## Crystals that contain silicon and their density and mean nearest-neighbour distance

We ran CHGNet 0.3.0 calculations in the chgnet package for 10 crystals that contain silicon. The table shows the resulting density and mean nearest-neighbour distance. The mean atomic mass is taken from the formula. It is not a result of the calculations.

```
crystal   structure  mean atomic mass (u)  density (g/cm³)  mean nearest-neighbour distance (Å)
SiO2         C222_1                 20.03            2.072                               1.6193
Si3SnO8          P3                 27.58            2.536                               1.6486
VSi2         P6_422                 35.70            4.662                               2.4984
Ti5Si3C    P6_3/mcm                 37.29            4.386                               2.4112
TiSi          I-4m2                 37.98            3.892                               2.5271
CoNi3Si8       R-3m                 38.31            4.857                               2.2981
CoRu3Si4         Pm                 59.31            7.508                               2.3705
HfNiSi2      Pmn2_1                 73.34            8.492                               2.4472
TaSi2        I4/mmm                 79.04            8.916                               2.6533
LaRu3Si2     P6/mmm                 83.05            8.140                               2.5857
```

The mean nearest-neighbour distance spans from 1.6193 Å for SiO2 to 2.6533 Å for TaSi2. As a rule, a larger mean nearest-neighbour distance comes with a higher mean atomic mass. There may be exceptions. Compare VSi2 (mean nearest-neighbour distance 2.4984 Å, mean atomic mass 35.70 u) with CoNi3Si8 (mean nearest-neighbour distance 2.2981 Å, mean atomic mass 38.31 u). VSi2 has the larger mean nearest-neighbour distance, yet the lower mean atomic mass. Compare Ti5Si3C and HfNiSi2. The mean nearest-neighbour distance is nearly equal (2.4112 Å and 2.4472 Å). The mean atomic mass, however, is 37.29 u and 73.34 u.